What follows is a table of 9 films that contain nitrogen with their work function, density of states near the Fermi level and surface energy. None of the values is measured. All were calculated at the PBEsol level using the unnamed plane-wave code.

```json
[
  {"crystal": "HfTiN(010)", "crystal structure": "Cmmm", "film": "7.5 Å", "work function (eV)": 3.6, "DOS within 0.2 eV of the Fermi level (states/eV per atom)": 0.934, "surface energy (J/m²)": 2.82},
  {"crystal": "ZrTi4N5(100)", "crystal structure": "C2/m", "film": "4.4 Å", "work function (eV)": 4.1, "DOS within 0.2 eV of the Fermi level (states/eV per atom)": 0.483, "surface energy (J/m²)": 3.03},
  {"crystal": "HfTi2N3(10-10)", "crystal structure": "P-3m1", "film": "5.3 Å", "work function (eV)": 4.1, "DOS within 0.2 eV of the Fermi level (states/eV per atom)": 0.534, "surface energy (J/m²)": 2.98},
  {"crystal": "AlGaPN(11-20)", "crystal structure": "R3m", "film": "5.1 Å", "work function (eV)": 4.6, "DOS within 0.2 eV of the Fermi level (states/eV per atom)": 0.340, "surface energy (J/m²)": 0.79},
  {"crystal": "Ta3CN2(010)", "crystal structure": "Cm", "film": "5.9 Å", "work function (eV)": 4.4, "DOS within 0.2 eV of the Fermi level (states/eV per atom)": 0.603, "surface energy (J/m²)": 3.25},
  {"crystal": "Y4TaN5(110)", "crystal structure": "I4", "film": "5.3 Å", "work function (eV)": 2.5, "DOS within 0.2 eV of the Fermi level (states/eV per atom)": 0.570, "surface energy (J/m²)": 1.93},
  {"crystal": "TiMo3N2(010)", "crystal structure": "Imm2", "film": "4.2 Å", "work function (eV)": 4.0, "DOS within 0.2 eV of the Fermi level (states/eV per atom)": 0.723, "surface energy (J/m²)": 2.13},
  {"crystal": "MoN(11-20)", "crystal structure": "WC type", "film": "12.8 Å", "work function (eV)": 4.4, "DOS within 0.2 eV of the Fermi level (states/eV per atom)": 0.568, "surface energy (J/m²)": 2.25},
  {"crystal": "V8N(100)", "crystal structure": "P4_2/mnm", "film": "12.9 Å", "work function (eV)": 4.8, "DOS within 0.2 eV of the Fermi level (states/eV per atom)": 1.085, "surface energy (J/m²)": 2.97}
]
```

If we set the work function against the surface energy, no clear pattern emerges for these crystals. The largest work function in the table belongs to V8N(100), at 4.8 eV, and the smallest to Y4TaN5(110), at 2.5 eV.